**Computed density of states near the Fermi level and Fermi velocity for crystals that contain silver**

The table lists the density of states near the Fermi level and Fermi velocity of 13 crystals that contain silver, calculated with PBE in SIESTA. The structures used here were obtained from an earlier relaxation with PBEsol. The mean atomic mass is not a calculated result but follows from the chemical formula.

| crystal | structure | DOS within 0.2 eV of the Fermi level (states/eV per atom) | mean atomic mass (u) | mean Fermi velocity (×10⁵ m/s) |
|---|---|---|---|---|
| Ag2AuSb | P-3m1 | 0.320 | 134 | 10.13 |
| LuAg | CsCl type | 0.534 | 141 | 6.24 |
| NiCu2Ag | R-3m | 0.535 | 73 | 5.43 |
| CaLiAlAg | F-43m | 0.560 | 45 | 4.66 |
| CoCu2Ag | R-3m | 0.673 | 73 | 4.31 |
| Zr2Ag | I4/mmm | 0.654 | 97 | 4.11 |
| AgO | P4_2/mmc | 0.440 | 62 | 3.61 |
| AgPtRhBi | F-43m | 0.784 | 154 | 3.59 |
| CoAg | R-3m | 1.021 | 83 | 3.43 |
| TiCuAgW | P4mm | 0.809 | 101 | 3.14 |
| AgAuO2 | P-3m1 | 0.617 | 84 | 2.62 |
| CrAgO2 | R-3m | 0.572 | 48 | 1.75 |
| AgHgBrCl | P3m1 | 0.856 | 106 | 1.57 |

The density of states near the Fermi level spans from 0.320 states/eV per atom for Ag2AuSb to 1.021 states/eV per atom for CoAg. A higher Fermi velocity mostly goes with a lower density of states near the Fermi level. Compared with CrAgO2, AgPtRhBi has a higher Fermi velocity, 3.59 ×10⁵ m/s against 1.75 ×10⁵ m/s, and nevertheless a higher density of states near the Fermi level, 0.784 states/eV per atom against 0.572 states/eV per atom. Another counterexample involves CaLiAlAg and AgO. Although CaLiAlAg has the higher Fermi velocity of the two (4.66 ×10⁵ m/s against 3.61 ×10⁵ m/s), its density of states near the Fermi level of 0.560 states/eV per atom is higher than the value of 0.440 states/eV per atom for AgO. Not all of these crystals are known to be synthesisable, and calculations alone cannot settle the question. Some exist only on paper.